# Computed mean nearest-neighbour distance and density of states near the Fermi level of films with (010) faces that contain molybdenum

The table below lists the mean nearest-neighbour distance and density of states near the Fermi level of 14 films with (010) faces that contain molybdenum, all calculated with PBE in VASP.

| crystal | crystal structure | film | mean nearest-neighbour distance (Å) | DOS within 0.2 eV of the Fermi level (states/eV per atom) |
|---|---|---|---|---|
| NbWMo(010) | Fmm2 | 6.8 Å | 2.73 | 1.144 |
| Al2Mo(010) | Cmmm | 12.1 Å | 2.64 | 0.930 |
| W2Mo(010) | Fmmm | 6.8 Å | 2.69 | 0.908 |
| WMoC(010) | P2_12_12 | 10.5 Å | 2.10 | 0.703 |
| TaWMo2(010) | – | 9 Å, W at the surface | 2.72 | 0.758 |
| Mo2C(010) | Pbcn | 6.1 Å | 2.08 | 0.781 |
| AgMo4(010) | Fmmm | 4.4 Å | 2.57 | 0.775 |
| TiMoGe2(010) | P-6m2 | 7.6 Å | 2.58 | 0.855 |
| W5Mo(010) | Cmmm | 6.7 Å | 2.70 | 0.882 |
| Nb2WMo2(010) | Fmm2 | 9.1 Å | 2.72 | 0.898 |
| MoAsP(010) | Cmc2_1 | 17.3 Å | 2.38 | 0.304 |
| WMo2(010) | Fmmm | 4.5 Å | 2.58 | 1.038 |
| Mo2AsP(010) | Pmc2_1 | 6.4 Å | 2.39 | 0.694 |
| IrMoO5(010) | Amm2 | 5.9 Å | 1.89 | 0.412 |

Of all entries, NbWMo(010) shows the largest mean nearest-neighbour distance (2.73 Å). At the other end stands IrMoO5(010), with 1.89 Å. In general, the mean nearest-neighbour distance rises with the density of states near the Fermi level, though not in every case. WMo2(010) and TaWMo2(010) run counter to this tendency. WMo2(010) has the higher density of states near the Fermi level of the two, 1.038 states/eV per atom against 0.758 states/eV per atom, but a smaller mean nearest-neighbour distance, 2.58 Å against 2.72 Å.